## Computed substitution energy and density of states near the Fermi level of zirconium-doped crystals

PBEsol calculations in VASP gave the substitution energy and density of states near the Fermi level listed here for 19 zirconium-doped crystals.

```
crystal      crystal structure                      defect  substitution energy (eV)  DOS within 0.4 eV of the Fermi level (states/eV per atom)
TaN                      P-62m  Zr-doped, cell of 36 atoms                    -0.895                                                        0.1
HfTaCN                      Cm  Zr-doped, cell of 24 atoms                     0.126                                                        0.3
TaNbRu2                 P4/mmm  Zr-doped, cell of 32 atoms                    -0.261                                                        0.9
ScN                  rock salt  Zr-doped, cell of 32 atoms                    -0.457                                                        0.1
TaNbC2                    P3m1  Zr-doped, cell of 48 atoms                    -0.661                                                        0.3
WMo2                 CdI2 type  Zr-doped, cell of 27 atoms                    -0.118                                                        0.5
NbCo3               Cu3Au type  Zr-doped, cell of 32 atoms                     0.101                                                        1.1
HfTaNbC3                  P3m1  Zr-doped, cell of 24 atoms                    -0.842                                                        0.3
LaYCu2Sb4                 P4mm  Zr-doped, cell of 32 atoms                     1.667                                                        0.3
CrN                  rock salt  Zr-doped, cell of 32 atoms                    -2.644                                                        0.9
Ti3SeS2                     Cm  Zr-doped, cell of 36 atoms                    -0.004                                                        0.3
Ti3Ta3Al2C4               P3m1  Zr-doped, cell of 48 atoms                     0.296                                                        0.3
HfTa2NbN4                P-6m2  Zr-doped, cell of 32 atoms                     0.024                                                        0.2
ScTaB4                    Pmmm  Zr-doped, cell of 24 atoms                     0.112                                                        0.1
Ni                         fcc  Zr-doped, cell of 27 atoms                    -0.963                                                        1.5
NbSi2                   P6_422  Zr-doped, cell of 27 atoms                     0.070                                                        0.3
TiSi2                     Fddd  Zr-doped, cell of 36 atoms                     0.319                                                        0.4
NbRu2Mo                 P4/mmm  Zr-doped, cell of 32 atoms                    -0.328                                                        1.1
TiAl3                   I4/mmm  Zr-doped, cell of 36 atoms                    -0.139                                                        0.4
```

At the top of the range in substitution energy stood Zr-doped LaYCu2Sb4 with 1.667 eV, and at the bottom Zr-doped CrN with -2.644 eV. The substitution energy and the density of states near the Fermi level did not follow each other in any clear way here.

Defect energies are for neutral defects, with atoms taken from or given to the pure elements.